The outward shift of the neighbours, defect formation energy, maximum shift of a host atom and density of states near the Fermi level of 18 point defects in crystals that contain niobium were calculated with the unnamed code at the r2SCAN+D3(BJ) level and are collected in the table.

```
crystal     crystal structure                                                                  defect  mean outward shift of neighbours (Å)  defect formation energy (eV)  max. shift of a host atom (Å)  DOS within 0.4 eV of the Fermi level (states/eV per atom)
NbWSe4                  P-6m2                                            Nb vacancy, cell of 53 atoms                                 0.069                          4.89                           0.14                                                       0.32
NbMoS4                  P-6m2  Mo vacancy, −1.2% biaxial strain in the (0001) plane, cell of 23 atoms                                 0.033                          7.23                           0.06                                                       0.67
NbWSeS3                    Cm                               S vacancy (site 6 of 6), cell of 23 atoms                                −0.147                          3.40                           0.19                                                       0.34
NbWMo2S8                 Imm2                               S vacancy (site 4 of 4), cell of 23 atoms                                −0.086                          3.39                           0.14                                                       0.20
Nb3CN2                  P-6m2                                             N vacancy, cell of 23 atoms                                 0.024                          4.25                           0.02                                                       0.33
NbW2MoS8                 Pmm2                         S-on-W antisite (site 1 of 2), cell of 24 atoms                                 0.073                          4.85                           0.17                                                       0.15
Nb3AlC2              P6_3/mmc                                            Al vacancy, cell of 47 atoms                                −0.013                          3.47                           0.08                                                       0.33
Nb3Ag                    P2/m                                            Ag vacancy, cell of 31 atoms                                −0.041                          2.54                           0.19                                                       0.83
TaNb3VN5                 P3m1                              Nb vacancy (site 1 of 3), cell of 39 atoms                                 0.065                          4.17                           0.16                                                       0.21
NbW3Se8                  Pmm2                              Se vacancy (site 1 of 4), cell of 23 atoms                                −0.191                          2.99                           0.26                                                       0.17
Zr2HfNbTe8               C2/m                                     Te-on-Zr antisite, cell of 24 atoms                                 0.064                          4.17                           0.11                                                       0.38
TaNb3Se8                 P2/m                              Se vacancy (site 4 of 4), cell of 23 atoms                                 0.332                          2.96                           0.40                                                       0.56
NbMoN2                  P-6m2                                            Nb vacancy, cell of 47 atoms                                 0.075                          0.58                           0.08                                                       0.45
Nb6BC3                   Amm2                               C vacancy (next to 1 B), cell of 29 atoms                                 0.008                          1.31                           0.07                                                       0.37
Nb2Se3S                  P3m1                             Nb vacancy (next to 6 Se), cell of 23 atoms                                 0.024                          4.60                           0.08                                                       0.54
TiNb2PtS8                P3m1                              Nb vacancy (site 1 of 2), cell of 35 atoms                                −0.042                          5.58                           0.22                                                       0.39
NbW3S8                   Pmm2                               W vacancy (site 2 of 3), cell of 23 atoms                                 0.040                          6.59                           0.11                                                       0.51
Nb10Si6C                P-31m                              Nb vacancy (site 2 of 3), cell of 33 atoms                                −0.105                          2.06                           0.13                                                       0.43
```

Across these crystals, the outward shift of the neighbours shows no clear trend with the defect formation energy. The Se vacancy in NbW3Se8 and the Se vacancy in TaNb3Se8 have nearly the same defect formation energy (2.99 eV and 2.96 eV) but clearly different outward shifts of the neighbours (−0.191 Å and 0.332 Å).

The energies are for neutral defects, taking the pure elements as the source and sink of atoms.